Unnamed-code calculations with r2SCAN supplied the band gap, Debye temperature and elastic constant C44 of the 9 crystals that contain sulfur tabulated below. The column of mean atomic masses is taken from the formulas and not from the calculations.

```
crystal    structure  band gap (eV)  elastic Debye temperature (K)  C44 (GPa)  mean atomic mass (u)
Hg4SeS3         P3m1           0.00                         153.22         12                 122.2
SnSF2         P4/mmm           0.00                         382.62         25                  47.2
Sn4Te3S5         R3m           0.00                         207.02         17                  84.8
PtTeS          F-43m           0.80                         203.59         32                 118.2
Ca2CdHgS4       P3m1           1.21                         164.40          5                  65.2
Cu2S           Pn-3m           1.66                          77.48          2                  53.1
KCrS2           R-3m           1.85                         425.98         37                  38.8
SrMnSO6         P312           1.93                         573.35         51                  30.1
BaS        rock salt           2.58                         254.53         19                  84.7
```

In most cases, a crystal whose Debye temperature is higher also has a higher elastic constant C44. BaS runs against this tendency: its Debye temperature of 254.53 K is higher than that of PtTeS (203.59 K), yet its elastic constant C44, 19 GPa, is lower than the 32 GPa of PtTeS. In this set the elastic constant C44 is highest for SrMnSO6 (51 GPa) and lowest for Cu2S (2 GPa).